## Crystals of space group P-6m2: maximum atomic spin moments

What follows is a table of 8 crystals of space group P-6m2 together with their maximum atomic spin moments. The values are not measured but calculated, using HSE06 as implemented in the unnamed code. The crystal structures used here had been relaxed beforehand with PBE. The column of mean atomic masses is derived from the formulae and does not depend on the calculations.

| crystal | mean atomic mass (u) | max. spin moment of an atom (μB) |
|---|---|---|
| Mn2PCl | 44.1 | 4.113 |
| La2Mn2N3Cl3 | 53.6 | 4.237 |
| Mn2AsCl | 55.1 | 4.276 |
| Mn2SbCl | 66.8 | 4.388 |
| CoCu2Se3 | 70.5 | 2.411 |
| TiPbN2 | 70.8 | 0.996 |
| Ru4SiGe | 84.2 | 1.403 |
| Mn2BiCl | 88.6 | 4.459 |

The maximum atomic spin moments range from 0.996 μB for TiPbN2 up to 4.459 μB for Mn2BiCl. In this table the mean atomic mass does not follow the maximum atomic spin moment in any evident manner. Grouping the crystals shows a mean maximum atomic spin moment of 4.295 μB for the 5 that contain chlorine, set against 1.603 μB for all the others. In the series Mn2PCl 4.113 μB, Mn2AsCl 4.276 μB, Mn2SbCl 4.388 μB, Mn2BiCl 4.459 μB, where only one element changes as one moves down a group of the periodic table, the maximum atomic spin moment rises at each step. Mn2SbCl and Mn2BiCl have nearly the same maximum atomic spin moment, 4.388 μB and 4.459 μB, but their mean atomic masses differ clearly, at 66.8 u and 88.6 u.